## Surface energy and maximum atomic spin moment of films with (10-10) faces

The table below holds calculated values of surface energy and maximum atomic spin moment for 9 films with (10-10) faces. All of them come from PBE runs in Quantum ESPRESSO.

| crystal | crystal structure | film | surface energy (J/m²) | max. spin moment of an atom (μB) |
|---|---|---|---|---|
| Ni(10-10) | hcp | 17.2 Å | 2.0 | 0.780 |
| MnTe(10-10) | NiAs type | 3.7 Å | 0.4 | 3.970 |
| TiFeS2(10-10) | P-3m1 | 5.8 Å | 0.6 | 2.539 |
| TiCrSe2(10-10) | P-3m1 | 12.7 Å | 0.4 | 3.401 |
| CrSb(10-10) | NiAs type | 7.0 Å | 0.9 | 3.039 |
| Hf2CrN3(10-10) | P-3m1 | 8.2 Å | 2.4 | 1.795 |
| NiPt(10-10) | R-3m | 4.7 Å | 1.9 | 0.929 |
| MnCrSe2(10-10) | P-3m1 | 9.9 Å | 0.5 | 3.986 |
| CoIr(10-10) | NiAs type | 6.9 Å | 2.3 | 1.969 |

The table shows a tendency for the maximum atomic spin moment to decrease as the surface energy increases. Hf2CrN3(10-10) breaks the pattern relative to Ni(10-10). Its surface energy is higher (2.4 J/m² against 2.0 J/m²), and still its maximum atomic spin moment is larger (1.795 μB against 0.780 μB). CoIr(10-10) and NiPt(10-10) form one more exception. CoIr(10-10) has the higher surface energy, 2.3 J/m² against 1.9 J/m², but the maximum atomic spin moment of CoIr(10-10), at 1.969 μB, is larger than the 0.929 μB we find for NiPt(10-10).